So far, 17 crystals of two elements have been calculated with r2SCAN in VASP, and their minimum direct gap and formation energy are listed in the table. Unlike the other columns, the mean atomic mass comes from the formula and not from the calculations.

| crystal | structure | mean atomic mass (u) | minimum direct gap (eV) | formation energy (eV/atom) |
|---|---|---|---|---|
| Au3N | ReO3 type | 151 | 1.5 | 0.808 |
| SiGe9 | I-4m2 | 68 | 0.7 | 0.011 |
| Si7Ge | C2/m | 34 | 0.8 | 0.005 |
| CuI | Cmcm | 95 | 0.8 | −0.028 |
| Ge3N4 | Fd-3m | 39 | 2.7 | −0.094 |
| SiSe2 | P6_222 | 62 | 1.3 | −0.230 |
| Mg2Sn | antifluorite | 56 | 2.0 | −0.260 |
| PtS | P4_2/m | 114 | 0.5 | −0.511 |
| BeS | NiAs type | 21 | 4.0 | −0.655 |
| AlN | NiAs type | 20 | 6.0 | −1.355 |
| MgSe | wurtzite | 52 | 3.3 | −1.475 |
| GaO | I4/mmm | 43 | 2.1 | −1.712 |
| HfS2 | Fd-3m | 81 | 1.0 | −1.824 |
| Ga2O3 | Cmcm | 37 | 2.2 | −1.835 |
| Ta2O5 | Pbam | 63 | 3.5 | −2.998 |
| SiO2 | Fd-3m | 20 | 6.0 | −3.037 |
| YF3 | Fm-3m | 36 | 6.9 | −4.224 |

With some exceptions, the crystals whose minimum direct gap is larger show a lower mean atomic mass. The trend does not hold for Ta2O5 and Si7Ge. Although Ta2O5 has the larger minimum direct gap (3.5 eV against 0.8 eV), its mean atomic mass is higher: 63 u against 34 u. Among these crystals, YF3 has the largest minimum direct gap (6.9 eV) and PtS the smallest (0.5 eV).